For 9 crystals that contain caesium, the mean nearest-neighbour distance, Poisson's ratio, shear modulus and band gap given below were calculated with vdW-DF-cx in SIESTA.

| crystal | mean nearest-neighbour distance (Å) | Poisson's ratio | shear modulus (GPa) | band gap (eV) |
|---|---|---|---|---|
| Cs3RbCl4 (Im-3m) | 3.457 | 0.26 | 13.7 | 5.3 |
| CsCdSb (P4/nmm) | 3.239 | 0.28 | 11.2 | 0.0 |
| CsSnI3 (cubic perovskite) | 3.367 | 0.29 | 9.0 | 0.3 |
| CsNbSe3 (cubic perovskite) | 2.785 | 0.26 | 37.8 | 0.0 |
| CsSnCl3 (cubic perovskite) | 3.022 | 0.31 | 11.4 | 0.9 |
| CsSnBr3 (cubic perovskite) | 3.162 | 0.30 | 10.0 | 0.5 |
| Cs3BrCl2 (Immm) | 3.476 | 0.30 | 6.3 | 4.7 |
| Cs2NaYF6 (Fm-3m) | 2.404 | 0.25 | 19.4 | 7.2 |
| CsRb3Cl4 (Im-3m) | 3.390 | 0.25 | 14.4 | 5.4 |

Along the series CsSnCl3 0.31, CsSnBr3 0.30, CsSnI3 0.29, only one element changes, moving down a group, and the Poisson's ratio falls at each step. Ordered by Poisson's ratio, the crystals fall roughly into the reverse order of shear modulus. One departure from this trend concerns CsSnCl3 and CsSnI3. Although the Poisson's ratio of CsSnCl3 is higher (0.31 versus 0.29), its shear modulus is higher (11.4 GPa versus 9.0 GPa). Averaged over the 3 crystals that contain tin, the Poisson's ratio is 0.30, against 0.27 for the rest.